The table below lists the mean nearest-neighbour distance, surface energy and band gap of 10 films with (110) faces, all calculated with r2SCAN in VASP 6.6.1.

```json
[
  {"crystal": "YPtBi(110)", "crystal structure": "half-Heusler", "film": "7.2 Å", "mean nearest-neighbour distance (Å)": 2.826, "surface energy (J/m²)": 1.1, "band gap (eV)": 0.00},
  {"crystal": "NbW4(110)", "crystal structure": "I4/mmm", "film": "6.7 Å", "mean nearest-neighbour distance (Å)": 2.690, "surface energy (J/m²)": 3.4, "band gap (eV)": 0.00},
  {"crystal": "HfRu(110)", "crystal structure": "CsCl type", "film": "4.5 Å", "mean nearest-neighbour distance (Å)": 2.635, "surface energy (J/m²)": 2.4, "band gap (eV)": 0.00},
  {"crystal": "TiRhAs(110)", "crystal structure": "half-Heusler", "film": "6.2 Å", "mean nearest-neighbour distance (Å)": 2.469, "surface energy (J/m²)": 1.9, "band gap (eV)": 0.00},
  {"crystal": "VCoSi(110)", "crystal structure": "half-Heusler", "film": "5.7 Å", "mean nearest-neighbour distance (Å)": 2.259, "surface energy (J/m²)": 2.9, "band gap (eV)": 0.00},
  {"crystal": "GaCuTe2(110)", "crystal structure": "I-42d", "film": "6.4 Å", "mean nearest-neighbour distance (Å)": 2.546, "surface energy (J/m²)": 0.4, "band gap (eV)": 0.56},
  {"crystal": "Pb3TeSe2(110)", "crystal structure": "P2/m", "film": "11.4 Å", "mean nearest-neighbour distance (Å)": 2.934, "surface energy (J/m²)": 0.4, "band gap (eV)": 0.75},
  {"crystal": "ZnO(110)", "crystal structure": "zinc blende", "film": "8.0 Å", "mean nearest-neighbour distance (Å)": 1.921, "surface energy (J/m²)": 1.2, "band gap (eV)": 1.61},
  {"crystal": "AgGaS2(110)", "crystal structure": "I-42d", "film": "4.1 Å", "mean nearest-neighbour distance (Å)": 2.267, "surface energy (J/m²)": 0.4, "band gap (eV)": 2.91},
  {"crystal": "Li2SiO3(110)", "crystal structure": "Cmc2_1", "film": "14.0 Å", "mean nearest-neighbour distance (Å)": 1.703, "surface energy (J/m²)": 1.1, "band gap (eV)": 4.97}
]
```

Broadly speaking, where the surface energy is higher, the band gap is smaller. Not every pair follows this. The band gap of Li2SiO3(110) (4.97 eV) is larger than that of GaCuTe2(110) (0.56 eV), even though Li2SiO3(110) has a higher surface energy, 1.1 J/m² against 0.4 J/m².